For 9 crystals of space group R-3m, the elastic constant C13 and band gap were calculated with PBEsol, using VASP 6.6.1, and are collected in the table below.

| crystal | C13 (GPa) | band gap (eV) |
|---|---|---|
| Li3Ga2 | 7.05 | 0.00 |
| Sb4C3 | 19.94 | 0.00 |
| NaAsSe2 | 26.37 | 0.69 |
| As | 31.22 | 0.00 |
| MgBeSe2 | 38.77 | 0.92 |
| BaCaF4 | 54.22 | 6.37 |
| CuBiO2 | 97.63 | 0.43 |
| HfNbSi2 | 125.65 | 0.00 |
| Ti3N2 | 126.52 | 0.00 |

No crystal in the table has an elastic constant C13 above that of Ti3N2, which is 126.52 GPa, and none has one below that of Li3Ga2, which is 7.05 GPa. No clear connection between the elastic constant C13 and the band gap can be read from this table.